Values of minimum direct gap and density for crystals that contain cadmium

Calculations with HSE06 in VASP 6.6.1 yield the minimum direct gap and density of the 12 crystals that contain cadmium in the table.

| crystal | structure | minimum direct gap (eV) | density (g/cm³) |
|---|---|---|---|
| NaInCd2Se4 | I-42m | 1.886 | 4.7 |
| MgZn2CdS4 | I-42m | 3.192 | 3.7 |
| Zn4CdSe3S2 | I-4m2 | 2.294 | 4.9 |
| Ga2CdGeAs4 | I-42m | 0.815 | 5.4 |
| InCd2CuSe4 | I-42m | 1.069 | 5.5 |
| InCd2AuSe4 | I-42m | 0.623 | 6.2 |
| CdCu2SnS4 | I-42m | 1.234 | 4.7 |
| InCd2AgSe4 | I-42m | 1.202 | 5.5 |
| CdCuAgSiSe4 | I-4 | 1.425 | 5.4 |
| AlCd2AgSe4 | I-42m | 1.861 | 5.2 |
| Na2CdSnSe3S | Cm | 2.035 | 3.8 |
| Cd2SeS | I-42d | 1.766 | 5.1 |

The density ranges from 3.7 g/cm³ for MgZn2CdS4 to 6.2 g/cm³ for InCd2AuSe4. Crystals with a larger minimum direct gap tend to have a lower density. An exception is AlCd2AgSe4: its minimum direct gap is larger than that of CdCu2SnS4 (1.861 eV against 1.234 eV), yet its density is higher (5.2 g/cm³ against 4.7 g/cm³). Averaged over the 5 crystals that contain sulfur, the density is 4.4 g/cm³, against 5.4 g/cm³ for the rest.